Here we have 18 point defects in crystals that contain oxygen, and for each one the distance to the site's neighbours and change in volume per atom were calculated with PBE+D3(BJ), using CP2K 2026.2.

| crystal | crystal structure | defect | mean distance to neighbours (Å) | change in volume (%) |
|---|---|---|---|---|
| Ca4Bi2O | I4/mmm | 10% Te | 3.35 | -0.4 |
| BaO2 | I4/mmm | Sr-doped, cell of 24 atoms | 2.70 | -1.9 |
| K3GaO3 | C2/m | Sr-doped, cell of 28 atoms | 2.65 | 1.8 |
| Mg2SO | P4/mmm | Cl-doped, +0.5% biaxial strain in the (001) plane, cell of 32 atoms | 2.47 | 1.3 |
| Na2CaOF2 | P4/mmm | La-doped, +1% biaxial strain in the (001) plane, cell of 24 atoms | 2.37 | 2.0 |
| MgO | rock salt | 12.5% F | 2.22 | 6.3 |
| CdSn5O6 | Pm | 8.33% N | 2.21 | -1.3 |
| MgGa4CdO8 | F-43m | 25% Sn | 2.17 | 7.9 |
| K3BiO3 | P2_13 | Pb-doped, cell of 28 atoms | 2.16 | 0.0 |
| AgO | P4_2/mmc | 25% B, −0.8% biaxial strain in the (001) plane | 2.11 | -0.4 |
| SnSiO4 | Cmmm | 25% Ga | 2.01 | 3.7 |
| Al2O3 | R-3c | Ga-doped, cell of 40 atoms | 2.00 | 1.0 |
| Zn2In2CdO6 | R3m | 25% Ga | 1.99 | -0.3 |
| CaLi2GeSO3 | Cm | Ga-doped, cell of 32 atoms | 1.87 | -0.2 |
| SiO2 | rutile | 12.5% N, +1% biaxial strain in the (001) plane | 1.82 | 1.0 |
| K2Si2Pb2O7 | P-3 | N-doped, cell of 26 atoms | 1.73 | 0.6 |
| NaNO3 | R-3c | 25% Ge | 1.72 | 4.4 |
| In2Si2O7 | C2/m | 14.3% N | 1.68 | 1.8 |

Of all the crystals here, the distance to the site's neighbours is largest for Ca4Bi2O with 10% Te (3.35 Å) and smallest for In2Si2O7 with 14.3% N (1.68 Å). In this table the distance to the site's neighbours and the change in volume per atom don't show any clear relation to each other. The distance to the site's neighbours of MgGa4CdO8 with 25% Sn is 2.17 Å and that of Pb-doped K3BiO3 is 2.16 Å, about the same. Their changes in volume per atom, though, come out quite different: 7.9 % and 0.0 %. The 4 crystals that contain silicon have a mean distance to the site's neighbours of 1.81 Å, while the others average 2.29 Å.